The volume per atom and density listed here for 10 crystals of space group P-6m2 are calculated values. We obtained them with EAM in LAMMPS 22 Jul 2025. Unlike the other columns, the mean atomic mass does not come from the calculations but from the formula of each crystal.

```
crystal	volume per atom (Å³)	mean atomic mass (u)	density (g/cm³)
FePt9	14.7	181.16	20.49
FePd9	14.5	101.36	11.58
Ni6WMo	11.8	78.99	11.11
Co3Ni	11.0	58.87	8.91
NiCu9	11.8	63.06	8.85
FeNi9	11.0	58.41	8.78
AlCu7	12.5	58.98	7.86
AlCo3	10.9	50.95	7.78
ZrTi	20.6	69.55	5.60
ZrTi2	19.7	62.32	5.25
```

The volume per atom ranges from 10.9 Å³ for AlCo3 to 20.6 Å³ for ZrTi. As a rule, the volume per atom is larger where the mean atomic mass is higher. This is a tendency, not a strict law. Compare Ni6WMo with ZrTi2. Although Ni6WMo has the higher mean atomic mass (78.99 u, against 62.32 u), its volume per atom of 11.8 Å³ is smaller than the 19.7 Å³ of ZrTi2. A further exception is FePt9. Its mean atomic mass is higher than that of ZrTi (181.16 u against 69.55 u), but its volume per atom is smaller (14.7 Å³ against 20.6 Å³).